# Crystals of space group Im-3m that contain tungsten with their calculated lattice parameter a, formation energy and density of states near the Fermi level

Below are 7 crystals of space group Im-3m that contain tungsten with their lattice parameter a, formation energy and density of states near the Fermi level. The values come from PBE calculations run in VASP 6.6.1. Unlike the other columns, the mean atomic mass needs no calculation. The formula fixes it.

| crystal | a (Å) | mean atomic mass (u) | formation energy (eV/atom) | DOS within 0.2 eV of the Fermi level (states/eV per atom) |
|---|---|---|---|---|
| Ta5W3 | 6.52 | 182.0 | -0.06 | 0.9 |
| NbW7 | 6.39 | 172.5 | -0.04 | 0.4 |
| WMo7 | 6.32 | 106.9 | -0.01 | 0.6 |
| W3Mo5 | 6.34 | 128.9 | 0.00 | 0.6 |
| Ti5W3 | 6.38 | 98.9 | 0.07 | 1.7 |
| Fe5W3 | 5.94 | 103.8 | 0.15 | 1.0 |
| Au7W | 6.56 | 195.3 | 0.40 | 1.3 |

At one end of the lattice parameter a column stands Au7W with 6.56 Å. At the other end stands Fe5W3 with 5.94 Å. Crystals with a higher mean atomic mass tend to have a larger lattice parameter a as well. WMo7 and Ti5W3 go against this. Although WMo7 has the higher mean atomic mass of the two (106.9 u and 98.9 u), its lattice parameter a of 6.32 Å is smaller than the 6.38 Å of Ti5W3.